**Table of densities of states near the Fermi level: crystals of space group P2/m that contain tungsten**

This table holds the densities of states near the Fermi level of 14 crystals of space group P2/m that contain tungsten, calculated with r2SCAN in VASP. The mean atomic mass column comes straight from the formula, not from the calculations.

```json
[
  {"crystal": "HfWMo2N4", "DOS within 0.2 eV of the Fermi level (states/eV per atom)": 0.424, "mean atomic mass (u)": 76.3},
  {"crystal": "WMo3N4", "DOS within 0.2 eV of the Fermi level (states/eV per atom)": 0.442, "mean atomic mass (u)": 66.0},
  {"crystal": "Nb2WMo", "DOS within 0.2 eV of the Fermi level (states/eV per atom)": 0.618, "mean atomic mass (u)": 116.4},
  {"crystal": "TaNbW2C4", "DOS within 0.2 eV of the Fermi level (states/eV per atom)": 0.390, "mean atomic mass (u)": 86.2},
  {"crystal": "VWCN", "DOS within 0.2 eV of the Fermi level (states/eV per atom)": 0.279, "mean atomic mass (u)": 65.2},
  {"crystal": "WMoN", "DOS within 0.2 eV of the Fermi level (states/eV per atom)": 0.528, "mean atomic mass (u)": 97.9},
  {"crystal": "TaW", "DOS within 0.2 eV of the Fermi level (states/eV per atom)": 0.731, "mean atomic mass (u)": 182.4},
  {"crystal": "Ta5W3", "DOS within 0.2 eV of the Fermi level (states/eV per atom)": 0.733, "mean atomic mass (u)": 182.0},
  {"crystal": "RuW3", "DOS within 0.2 eV of the Fermi level (states/eV per atom)": 0.806, "mean atomic mass (u)": 163.1},
  {"crystal": "HfWTe2Se2", "DOS within 0.2 eV of the Fermi level (states/eV per atom)": 0.546, "mean atomic mass (u)": 129.2},
  {"crystal": "TiW7", "DOS within 0.2 eV of the Fermi level (states/eV per atom)": 0.438, "mean atomic mass (u)": 166.8},
  {"crystal": "Ta2W2CN", "DOS within 0.2 eV of the Fermi level (states/eV per atom)": 0.426, "mean atomic mass (u)": 125.9},
  {"crystal": "WSnTe4", "DOS within 0.2 eV of the Fermi level (states/eV per atom)": 0.490, "mean atomic mass (u)": 135.5},
  {"crystal": "ZrWMo2N4", "DOS within 0.2 eV of the Fermi level (states/eV per atom)": 0.449, "mean atomic mass (u)": 65.4}
]
```

On the whole, the mean atomic mass is higher where the density of states near the Fermi level is higher. One pair that does not fit is Nb2WMo (density of states near the Fermi level 0.618 states/eV per atom, mean atomic mass 116.4 u) and TiW7 (density of states near the Fermi level 0.438 states/eV per atom, mean atomic mass 166.8 u). The density of states near the Fermi level of Nb2WMo is higher, and still its mean atomic mass is lower. Averaged over the 3 crystals that contain carbon, the density of states near the Fermi level is 0.365 states/eV per atom. For the rest it is 0.564 states/eV per atom. Similar density of states near the Fermi level does not mean similar mean atomic mass here: HfWMo2N4 (0.424 states/eV per atom, 76.3 u) and Ta2W2CN (0.426 states/eV per atom, 125.9 u).